A worked example: band gap and volume per atom in crystals of space group Cm

We calculated the band gap and volume per atom of 12 crystals of space group Cm with PBE, running the calculations in VASP. The table gathers the results.

| crystal | band gap (eV) | volume per atom (Å³) |
|---|---|---|
| Al4As2PN | 0.0 | 18.93 |
| Al5Ni2Cu2Ir | 0.0 | 13.94 |
| ZrCu | 0.0 | 17.62 |
| Nb3W4 | 0.0 | 16.82 |
| Al2Ga4SbPN4 | 0.0 | 16.63 |
| Ga4In2As3N3 | 0.0 | 18.57 |
| CoNi2Pt4IrSi8 | 0.0 | 14.07 |
| Cd3Te2S | 0.2 | 32.61 |
| Al3GaB2P6 | 0.7 | 17.48 |
| Li4SiGeTe6 | 0.8 | 30.83 |
| Ga8AsP7 | 1.4 | 21.18 |
| Al3As2P | 1.5 | 22.60 |

For volume per atom, the table runs from 13.94 Å³ for Al5Ni2Cu2Ir up to 32.61 Å³ for Cd3Te2S. Sort the rows by band gap and the volume per atom mostly climbs along with it, so a larger band gap usually means a larger volume per atom. Al3GaB2P6 and Al4As2PN run against this tendency. Al3GaB2P6 has the larger band gap of the two (0.7 eV and 0.0 eV), while its volume per atom is smaller (17.48 Å³ and 18.93 Å³). Ga8AsP7 and Cd3Te2S break the trend as well: Ga8AsP7 has the larger band gap (1.4 eV against 0.2 eV), yet its volume per atom of 21.18 Å³ is smaller than the 32.61 Å³ of Cd3Te2S.

Band gaps calculated with PBE are usually smaller than measured ones.